In this example we look at 8 crystals of space group I-42d. For each of them the table gives the basal-plane lattice thermal conductivity at 300 K and transverse speed of sound, all calculated with PET-OMat-S using UPET.

```json
[
  {"crystal": "MgGeN2", "basal-plane lattice thermal conductivity at 300 K (W/(m K))": 52, "transverse speed of sound (km/s)": 4.332},
  {"crystal": "ScInN2", "basal-plane lattice thermal conductivity at 300 K (W/(m K))": 33, "transverse speed of sound (km/s)": 2.992},
  {"crystal": "AlGaBi2", "basal-plane lattice thermal conductivity at 300 K (W/(m K))": 13, "transverse speed of sound (km/s)": 1.816},
  {"crystal": "CdPbP2", "basal-plane lattice thermal conductivity at 300 K (W/(m K))": 13, "transverse speed of sound (km/s)": 1.928},
  {"crystal": "CuInS2", "basal-plane lattice thermal conductivity at 300 K (W/(m K))": 7, "transverse speed of sound (km/s)": 2.311},
  {"crystal": "InCuSe2", "basal-plane lattice thermal conductivity at 300 K (W/(m K))": 6, "transverse speed of sound (km/s)": 1.926},
  {"crystal": "MgHgS2", "basal-plane lattice thermal conductivity at 300 K (W/(m K))": 1, "transverse speed of sound (km/s)": 1.927},
  {"crystal": "MgHgTe2", "basal-plane lattice thermal conductivity at 300 K (W/(m K))": 1, "transverse speed of sound (km/s)": 1.482}
]
```

As a rule of thumb for this table, a higher transverse speed of sound mostly comes with a higher basal-plane lattice thermal conductivity at 300 K, even if not every pair of crystals follows it. An exception can be found in MgHgS2 and AlGaBi2. With 1.927 km/s, MgHgS2 has a higher transverse speed of sound than AlGaBi2 with 1.816 km/s, yet its basal-plane lattice thermal conductivity at 300 K (1 W/(m K)) is lower than the basal-plane lattice thermal conductivity at 300 K of AlGaBi2 (13 W/(m K)).